### Table of mean nearest-neighbour distance and surface energy for films that contain silver

This table covers 9 films that contain silver. Their mean nearest-neighbour distance and surface energy were calculated with PET-OMat-S+D3(BJ) using UPET.

```
crystal,crystal structure,film,mean nearest-neighbour distance (Å),surface energy (J/m²)
GaInAg2Se4(100),I-4,6.0 Å,2.45,0.682
AgGaS2(110),I-42d,5.9 Å,2.29,0.602
Ag2CO3(001),P2_1/m,9.8 Å,1.58,0.569
Ag2S(100),Cmcm,4.6 Å,2.40,0.563
LiAg3Cl4(100),C2/m,6.4 Å,2.50,0.489
InAgS2(110),I-42d,4.1 Å,2.44,0.488
InAgAsI(11-20),R3m,6.5 Å,2.64,0.429
AgBiS2(11-20),R-3m,8.3 Å,2.42,0.376
TaAgS3(001),Pnma,6.1 Å,2.37,0.308
```

Between Ag2CO3(001), at 1.58 Å, and InAgAsI(11-20), at 2.64 Å, lie all other mean nearest-neighbour distances of the table. Across these crystals, mean nearest-neighbour distances and surface energies vary without evident connection. GaInAg2Se4(100) and InAgS2(110) have nearly the same mean nearest-neighbour distance, 2.45 Å and 2.44 Å, but clearly different surface energies, 0.682 J/m² and 0.488 J/m².